Computed maximum shift of a host atom, defect formation energy and outward shift of the neighbours in point defects in crystals that contain cadmium

For 9 point defects in crystals that contain cadmium, we collect here the maximum shift of a host atom, defect formation energy and outward shift of the neighbours as obtained from PBE calculations carried out in VASP 6.6.1.

| crystal | crystal structure | defect | max. shift of a host atom (Å) | defect formation energy (eV) | mean outward shift of neighbours (Å) |
|---|---|---|---|---|---|
| Zn5CdO6 | P3m1 | Zn vacancy (site 3 of 5), cell of 35 atoms | 0.4 | 5.5 | 0.30 |
| CdPd5Se | P4/mmm | Se-on-Cd antisite, cell of 28 atoms | 0.0 | 1.6 | −0.01 |
| ZnCdSeS | Cm | Se-on-Cd antisite (site 1 of 3), cell of 36 atoms | 0.1 | 2.7 | 0.05 |
| CdHg2Te2Se | P3m1 | Cd vacancy, cell of 23 atoms | 0.3 | 2.4 | −0.11 |
| CdPt2Sn | P-6m2 | Sn-on-Cd antisite, cell of 32 atoms | 0.1 | −0.9 | −0.06 |
| Mg2ZnCdTe4 | P3m1 | Zn-on-Cd antisite, cell of 32 atoms | 0.1 | 0.0 | −0.14 |
| Cd3TeSeS | P3m1 | Cd vacancy (next to 3 S and 1 Te), cell of 35 atoms | 0.3 | 3.0 | −0.02 |
| ZnCd5Se5S | P3m1 | Zn-on-Se antisite (site 2 of 5), cell of 36 atoms | 0.2 | 3.6 | 0.07 |
| Be4CdSe4S | Imm2 | Be vacancy (next to 4 Se), cell of 29 atoms | 0.2 | 3.4 | 0.03 |

On the whole, the defect formation energy is higher where the outward shift of the neighbours is larger, although the trend is not strict. Not every pair follows this pattern. Although the Se-on-Cd antisite in CdPd5Se has a larger outward shift of the neighbours than the Cd vacancy in CdHg2Te2Se, −0.01 Å versus −0.11 Å, its defect formation energy of 1.6 eV is lower than that of the Cd vacancy in CdHg2Te2Se, which is 2.4 eV. In terms of outward shift of the neighbours, the table spans from the Zn-on-Cd antisite in Mg2ZnCdTe4, at −0.14 Å, up to the Zn vacancy in Zn5CdO6, at 0.30 Å. Averaged over the 3 crystals that contain tellurium, the outward shift of the neighbours is −0.09 Å, while the remaining crystals average 0.06 Å. Each defect is treated as neutral, and its energy is defined relative to the pure elements, with which atoms are exchanged.